We look at 10 films that contain silicon in this table. The columns hold the ionisation energy, minimum direct gap and electron affinity. Every value was calculated with GPAW using LDA. Keep in mind where the structures come from. They were relaxed earlier with r2SCAN.

```
crystal,crystal structure,film,ionisation energy (eV),minimum direct gap (eV),electron affinity (eV)
Si2Sn(100),I-4m2,"8.2 Å, H-capped",4.60,0.7,3.85
Si3Ge(010),Pmc2_1,"6.7 Å, H-capped",4.70,1.0,3.73
SiGe5(010),Imm2,"12.1 Å, H-capped",4.32,1.0,3.59
Si3Sn(001),Cmcm,"8.0 Å, H-capped",4.80,1.1,3.71
Si4GeSn(11-20),P3m1,"8.1 Å, H-capped",4.77,1.1,3.66
Mg2Si(111),antifluorite,14.6 Å,3.48,1.2,3.09
CdSiTeC(11-20),R3m,3.9 Å,5.62,1.5,4.25
SiGe(010),Cm,"3.9 Å, H-capped",5.00,2.1,2.94
Si2Ge(11-20),P3m1,"3.9 Å, H-capped",5.04,2.2,2.89
K2SiF6(110),Fm-3m,11.4 Å,8.38,6.6,1.74
```

The electron affinity and the minimum direct gap tend to move in opposite directions in this table. A crystal with a larger electron affinity will most often have a smaller minimum direct gap. A few may break the pattern. Not every pair follows the trend. For CdSiTeC(11-20) the electron affinity is 4.25 eV and the minimum direct gap is 1.5 eV. For SiGe5(010) they are 3.59 eV and 1.0 eV. So CdSiTeC(11-20) has the larger electron affinity, but its minimum direct gap is larger. Which crystal has the largest electron affinity? It is CdSiTeC(11-20), at 4.25 eV. The smallest belongs to K2SiF6(110), at 1.74 eV.